# Crystals that contain oxygen and their density, minimum direct gap and volume per atom

For 9 crystals that contain oxygen, the table gives density, minimum direct gap and volume per atom. The values come from RPBE calculations run in GPAW.

| crystal | structure | density (g/cm³) | minimum direct gap (eV) | volume per atom (Å³) |
|---|---|---|---|---|
| LiNbO3 | P4/mbm | 4.19 | 2.150 | 11.7 |
| LiNbO3 | R3c | 4.36 | 3.674 | 11.3 |
| Mg3ZnO4 | Pm-3m | 4.17 | 3.050 | 10.1 |
| TiO2 | P4_2/nmc | 4.10 | 2.680 | 10.8 |
| Ba2TiSnO6 | Fm-3m | 6.29 | 2.574 | 14.2 |
| PbTiO3 | cubic perovskite | 7.84 | 1.706 | 12.8 |
| TiO2 | I4_1/amd | 3.68 | 2.412 | 12.0 |
| BaTiO3 | cubic perovskite | 5.77 | 1.904 | 13.4 |
| SnO2 | rutile | 6.53 | 0.661 | 12.8 |

Crystals with a higher density mostly have a larger volume per atom as well. The trend does not hold for LiNbO3 (R3c) and TiO2 (I4_1/amd). Although the density of LiNbO3 (R3c) is higher (4.36 g/cm³ versus 3.68 g/cm³), its volume per atom is smaller (11.3 Å³ versus 12.0 Å³). Likewise, PbTiO3 has a higher density than Ba2TiSnO6, 7.84 g/cm³ compared with 6.29 g/cm³, while its volume per atom is smaller, with 12.8 Å³ for PbTiO3 and 14.2 Å³ for Ba2TiSnO6. Density equals mean atomic mass over volume per atom. In units of u and Å³, the factor 1.6605 converts the ratio to g/cm³. Density ranges from 3.68 g/cm³ for TiO2 (I4_1/amd) up to 7.84 g/cm³ for PbTiO3.